This table gives calculated values of the outward shift of the neighbours and maximum shift of a host atom for 10 point defects in crystals that contain germanium. All calculations were carried out with PBEsol in the unnamed plane-wave code.

\begin{tabular}{lrrrr}
\hline
crystal & crystal structure & defect & mean outward shift of neighbours (Å) & max. shift of a host atom (Å) \\
\hline
TiVGe4 & F222 & Ti-on-V antisite, cell of 36 atoms & 0.019 & 0.028 \\
Ge & P6\_3/mmc & Ge vacancy (site 1 of 2), cell of 71 atoms & -0.425 & 0.511 \\
SiGe5N8 & I-4 & N vacancy (next to 2 Ge and 1 Si), cell of 27 atoms & -0.058 & 0.188 \\
Si9Ge & R3m & Si vacancy (site 5 of 9), cell of 39 atoms & -0.150 & 0.510 \\
Ge15Sn & P3m1 & Ge vacancy (site 6 of 15), cell of 47 atoms & -0.432 & 0.531 \\
Si3Ge4Sn & P-43m & Sn-on-Si antisite, cell of 32 atoms & 0.178 & 0.178 \\
SiGe5 & Imm2 & Si-on-Ge antisite (next to 2 Ge and 2 Si), −0.75\% biaxial strain in the (001) plane, cell of 54 atoms & -0.035 & 0.036 \\
LaNi2Ge2 & I4/mmm & Ni vacancy, cell of 24 atoms & -0.069 & 0.107 \\
SiGeSn & P3m1 & Ge-on-Si antisite (next to 3 Ge and 1 Sn), cell of 24 atoms & 0.036 & 0.041 \\
Ni7PdSi4Ge4 & Pm & Ni vacancy (site 1 of 5), cell of 31 atoms & -0.036 & 0.261 \\
\hline
\end{tabular}

As the outward shift of the neighbours becomes larger, the maximum shift of a host atom mostly becomes smaller, with some exceptions. The Sn-on-Si antisite in Si3Ge4Sn and the Si-on-Ge antisite in SiGe5 go against this tendency. The outward shift of the neighbours is larger for the Sn-on-Si antisite in Si3Ge4Sn (0.178 Å) than for the Si-on-Ge antisite in SiGe5 (-0.035 Å), whereas the maximum shift of a host atom of the Sn-on-Si antisite in Si3Ge4Sn, 0.178 Å, is larger than that of the Si-on-Ge antisite in SiGe5, 0.036 Å. The 6 crystals that contain silicon have a mean outward shift of the neighbours of -0.011 Å, compared with -0.227 Å for the others.